For 6 crystals of the CdI2 type, Drude plasma energy, c-axis product of resistivity and mean free path and lattice parameter a were calculated with LDA using SIESTA 5.4.2. The results are given below.

| crystal | Drude plasma energy (eV) | c-axis product of resistivity and mean free path (×10⁻¹⁶ Ω m²) | a (Å) |
|---|---|---|---|
| CuPt2 | 7.715 | 7.1 | 2.6918 |
| Al2Cu | 7.746 | 12.7 | 2.7986 |
| PdTe2 | 5.907 | 13.1 | 4.0263 |
| PtSe2 | 3.106 | 27.7 | 3.7506 |
| TiTe2 | 3.308 | 40.1 | 3.6827 |
| TiSe2 | 2.924 | 44.8 | 3.4769 |

The c-axis product of resistivity and mean free path ranges from 7.1 ×10⁻¹⁶ Ω m² for CuPt2 to 44.8 ×10⁻¹⁶ Ω m² for TiSe2. A higher Drude plasma energy mostly goes with a smaller c-axis product of resistivity and mean free path in this table. Compared with CuPt2, Al2Cu has a higher Drude plasma energy (7.746 eV against 7.715 eV) but a larger c-axis product of resistivity and mean free path (12.7 ×10⁻¹⁶ Ω m² against 7.1 ×10⁻¹⁶ Ω m²), contrary to the tendency.